## Extinction coefficient at 193 nm and formation energy for a set of crystals of three elements

Listed below are the calculated extinction coefficient at 193 nm and formation energy of 9 crystals of three elements. The calculations were done with r2SCAN+D3(BJ) in VASP 6.6.1.

| crystal | structure | extinction coefficient at 193 nm | formation energy (eV/atom) |
|---|---|---|---|
| SiSbTe3 | R-3 | 2.091 | -0.1349 |
| Hg4Se3S | Cm | 1.961 | -0.2095 |
| Hg4Se3S | Pm | 1.960 | -0.2100 |
| Hg4Se3S | Cc | 1.905 | -0.2102 |
| Hg4Se3S | P-1 | 1.947 | -0.2102 |
| Mg2ZnAs2 | P3m1 | 2.652 | -0.6096 |
| NbGaF8 | Cmmm | 0.646 | -3.0596 |
| NbAlF8 | Amm2 | 0.219 | -3.4249 |
| ScNbF8 | Amm2 | 0.293 | -3.6518 |

At the two ends of the range in extinction coefficient at 193 nm are Mg2ZnAs2, with 2.652, and NbAlF8, with 0.219. In most cases, a higher formation energy goes together with a higher extinction coefficient at 193 nm. A comparison of Hg4Se3S (Pm) with Mg2ZnAs2 runs against this tendency: Hg4Se3S (Pm) has a higher formation energy (-0.2100 eV/atom against -0.6096 eV/atom), and yet its extinction coefficient at 193 nm, 1.960, is lower than the 2.652 of Mg2ZnAs2. The 3 crystals that contain niobium have a mean extinction coefficient at 193 nm of 0.386, compared with 2.086 for the remaining crystals.